# Computed maximum atomic spin moment and gap between filled and empty levels of cobalt-doped crystals

The table below lists maximum atomic spin moment and gap between filled and empty levels for 12 cobalt-doped crystals, all calculated with r2SCAN+rVV10 in the unnamed plane-wave code.

```
crystal  crystal structure                      defect  max. spin moment of an atom (μB)  gap between filled and empty levels (eV)
ZnS                 P6_3mc  Co-doped, cell of 32 atoms                              2.42                                     1.657
NiO2             CdI2 type  Co-doped, cell of 54 atoms                              0.84                                     0.781
GeSe                  Pnma  Co-doped, cell of 32 atoms                              2.36                                     0.720
Bi2SeO2             I4/mmm  Co-doped, cell of 25 atoms                              1.68                                     0.702
CrCl3                  R-3  Co-doped, cell of 32 atoms                              2.85                                     0.668
GeO2                rutile  Co-doped, cell of 24 atoms                              0.77                                     0.481
Si                    Cmcm  Co-doped, cell of 60 atoms                              0.95                                     0.273
ZnO               wurtzite  Co-doped, cell of 48 atoms                              2.51                                     0.050
HgTe           zinc blende  Co-doped, cell of 32 atoms                              2.30                                     0.000
MgGeAs2              I-42d  Co-doped, cell of 40 atoms                              2.03                                     0.000
LiTaO3                 R3c  Co-doped, cell of 40 atoms                              2.54                                     0.000
MoSe2             P6_3/mmc  Co-doped, cell of 24 atoms                              1.85                                     0.000
```

Knowing the maximum atomic spin moment of a crystal here tells you little about its gap between filled and empty levels.